## Calculated elastic constant C11, longitudinal speed of sound, Poisson's ratio and elastic constant C13 of crystals of space group I4/mmm

I used UPET with PET-MAD-S 1.6 to calculate the elastic constant C11, longitudinal speed of sound, Poisson's ratio and elastic constant C13 for 11 crystals of space group I4/mmm. The table gives the values I obtained.

| crystal | C11 (GPa) | longitudinal speed of sound (km/s) | Poisson's ratio | C13 (GPa) |
|---|---|---|---|---|
| Rh2IrSn | 297.4 | 4.88 | 0.32 | 173.2 |
| Hf4TiN5 | 402.6 | 5.76 | 0.26 | 96.7 |
| Al3In | 84.6 | 4.60 | 0.42 | 69.4 |
| K2Na3I5 | 25.4 | 2.80 | 0.26 | 5.8 |
| TaPd8 | 271.0 | 4.46 | 0.34 | 142.1 |
| Ca2As | 83.1 | 5.29 | 0.20 | 22.1 |
| Ca2Bi | 58.6 | 3.64 | 0.18 | 13.9 |
| Ti2AlCu | 170.9 | 6.08 | 0.30 | 109.5 |
| Al4CuMo | 121.0 | 6.23 | 0.26 | 50.2 |
| Al | 131.9 | 6.68 | 0.33 | 67.7 |
| Ca2Sb | 70.5 | 4.68 | 0.21 | 21.0 |

In general I found that a higher elastic constant C13 goes together with a higher Poisson's ratio, but not in every case. An example that breaks the pattern is Rh2IrSn compared with Al3In. Its elastic constant C13 (173.2 GPa) is higher than that of Al3In (69.4 GPa), and still its Poisson's ratio (0.32) is lower than the 0.42 of Al3In. The mean Poisson's ratio is 0.20 among the 3 crystals that contain calcium and 0.31 among those that do not.